The density of states near the Fermi level and maximum atomic spin moment in the following table are calculated values. They were obtained with LDA in VASP for 6 point defects in crystals that contain phosphorus. The crystal structures were relaxed beforehand with PBEsol, a different method from the one used for these calculations.

\begin{tabular}{lrrrr}
\hline
crystal & crystal structure & defect & DOS within 0.4 eV of the Fermi level (states/eV per atom) & max. spin moment of an atom (μB) \\
\hline
BaMn2P2 & I4/mmm & Se-doped, cell of 25 atoms & 0.85 & 1.274 \\
CsMn2P2 & I4/mmm & Mn vacancy, cell of 24 atoms & 0.78 & 1.566 \\
SrMn2P2 & P-3m1 & Mn vacancy, cell of 29 atoms & 0.89 & 1.600 \\
MnNiP & P-62m & 16.7\% Pt & 0.70 & 2.187 \\
Mn2CoNiP2 & P2\_1/m & 12.5\% Fe & 0.72 & 2.291 \\
Li2Fe2AsP & Cmm2 & Fe-on-P antisite, +1\% biaxial strain in the (110) plane, cell of 24 atoms & 0.67 & 2.507 \\
\hline
\end{tabular}

As a tendency, a crystal with a larger maximum atomic spin moment has a lower density of states near the Fermi level. The Mn vacancy in SrMn2P2 and Se-doped BaMn2P2 go against this tendency. The maximum atomic spin moment is 1.600 μB for the Mn vacancy in SrMn2P2 and 1.274 μB for Se-doped BaMn2P2, so it is larger for the Mn vacancy in SrMn2P2, but the density of states near the Fermi level of the Mn vacancy in SrMn2P2 is higher: 0.89 states/eV per atom compared with 0.85 states/eV per atom. With 0.89 states/eV per atom, the density of states near the Fermi level of the Mn vacancy in SrMn2P2 is the highest in this table. The density of states near the Fermi level of the Fe-on-P antisite in Li2Fe2AsP, 0.67 states/eV per atom, is the lowest.